**Elastic constant C44, shear modulus, elastic constant C13 and elastic constant C33 of crystals that contain boron**

This table lists the elastic constant C44, shear modulus, elastic constant C13 and elastic constant C33 of 9 crystals that contain boron, which I calculated with PBEsol in the unnamed plane-wave code.

| crystal | C44 (GPa) | shear modulus (GPa) | C13 (GPa) | C33 (GPa) |
|---|---|---|---|---|
| Pb3BPO3 (P6_3/mmc) | 16 | 24.1 | 29 | 44.1 |
| Ti2InB (P6_3/mmc) | 68 | 71.9 | 54 | 214.2 |
| GaB2SbAs2 (P3m1) | 59 | 69.5 | 39 | 232.9 |
| B2AsN (P3m1) | 118 | 113.4 | 60 | 584.6 |
| AlB2Sb2As (P3m1) | 50 | 62.0 | 37 | 206.7 |
| GaBSb2 (P3m1) | 36 | 39.0 | 33 | 170.5 |
| GaCu2BS4 (I-42m) | 62 | 46.8 | 85 | 145.5 |
| In5BN6 (P31m) | 64 | 69.2 | 101 | 280.5 |
| InBAsP (R3m) | 43 | 45.9 | 47 | 216.7 |

Crystals with a higher elastic constant C44 mostly have a higher shear modulus as well. Against this tendency, the shear modulus of GaCu2BS4 (46.8 GPa) is lower than that of GaB2SbAs2 (69.5 GPa), although GaCu2BS4 has a higher elastic constant C44 (62 GPa against 59 GPa). I split the table into the 4 crystals that contain arsenic and the others. The mean shear modulus is 72.7 GPa for the first group and 50.2 GPa for the second. I find the highest shear modulus for B2AsN (113.4 GPa) and the lowest shear modulus for Pb3BPO3 (24.1 GPa).